# Distance to the site's neighbours, change in volume per atom and maximum gap near the Fermi level for a set of oxygen-doped crystals

The table lists the distance to the site's neighbours, change in volume per atom and maximum gap near the Fermi level of 12 oxygen-doped crystals, calculated with PBEsol in VASP.

| crystal | crystal structure | defect | mean distance to neighbours (Å) | change in volume (%) | max. gap near the Fermi level (eV) |
|---|---|---|---|---|---|
| LiAgCl2 | R3m | O-doped, cell of 28 atoms | 1.901 | -4.82 | 2.30 |
| Ca3AsCl3 | Pm-3m | O-doped, cell of 28 atoms | 2.337 | -2.07 | 1.87 |
| MnF2 | P4_2/mnm | O-doped, cell of 24 atoms | 1.911 | -2.49 | 1.38 |
| AlBN2 | Pm | O-doped, cell of 32 atoms | 1.675 | 2.79 | 1.56 |
| SrF2 | Pnma | O-doped, cell of 24 atoms | 2.665 | 0.35 | 5.04 |
| YScInN3 | Imm2 | O-doped, cell of 30 atoms | 2.388 | -0.08 | 1.23 |
| Al4GaInN6 | P3m1 | O-doped, cell of 36 atoms | 2.015 | 0.51 | 1.04 |
| AgGaS2 | I-42d | O-doped, cell of 32 atoms | 2.167 | -2.66 | 0.81 |
| SiC3 | R3m | O-doped, −0.75% biaxial strain in the (0001) plane, cell of 28 atoms | 1.998 | -0.68 | 0.43 |
| YGa4InN6 | P3m1 | O-doped, cell of 36 atoms | 2.133 | 0.96 | 0.38 |
| Sc2InN3 | P-3m1 | O-doped, cell of 24 atoms | 2.318 | -0.10 | 0.98 |
| Sc5InN6 | Cmmm | O-doped, cell of 24 atoms | 2.299 | -0.37 | 0.35 |

- The largest distance to the site's neighbours belongs to O-doped SrF2, at 2.665 Å, and the smallest distance to the site's neighbours to O-doped AlBN2, at 1.675 Å.
- No clear link between distance to the site's neighbours and change in volume per atom appears in these data.
- Split the table: 3 crystals contain scandium, with a mean distance to the site's neighbours of 2.335 Å. The others average 2.089 Å.